## Transverse speed of sound and bulk modulus computed for crystals that contain zirconium

For 12 crystals that contain zirconium I have put together the transverse speed of sound and bulk modulus below. None of these numbers are measured. They come from PET-OMAD-S calculations run in UPET. I should add that the mean atomic mass was not calculated in the runs. You get it from the formula alone.

| crystal | structure | mean atomic mass (u) | transverse speed of sound (km/s) | bulk modulus (GPa) |
|---|---|---|---|---|
| ZrHfAu4 | C2/m | 176 | 1.54 | 158.15 |
| ZrCuAgHgS4 | I-4 | 74 | 1.57 | 68.46 |
| ZrTiCu2 | Amm2 | 67 | 1.88 | 122.88 |
| ZrZn | CsCl type | 78 | 2.17 | 110.88 |
| LuZrRu2 | Heusler | 117 | 2.45 | 159.85 |
| ZrS | rock salt | 62 | 2.78 | 135.48 |
| ZrCo2Si2 | I4/mmm | 53 | 3.99 | 181.98 |
| ZrW2MoN4 | P3m1 | 76 | 4.18 | 323.43 |
| ZrNb3C4 | Pm-3m | 52 | 4.44 | 260.56 |
| ZrTiV2Si8 | C222 | 39 | 4.80 | 148.16 |
| ZrSi7C8 | Pm | 24 | 5.71 | 196.59 |
| ZrTi2B6 | R-3m | 28 | 6.58 | 229.79 |

The transverse speed of sound ranges from 1.54 km/s for ZrHfAu4 up to 6.58 km/s for ZrTi2B6. There is a tendency for a higher mean atomic mass to go with a lower transverse speed of sound. It is a tendency, not a strict rule. The tendency does not hold for LuZrRu2 and ZrCuAgHgS4. Although LuZrRu2 has a higher mean atomic mass (117 u against 74 u), its transverse speed of sound (2.45 km/s) is higher than that of ZrCuAgHgS4 (1.57 km/s). Averaged over the 3 crystals that contain silicon, the transverse speed of sound is 4.83 km/s. For the remaining crystals the mean is 3.07 km/s.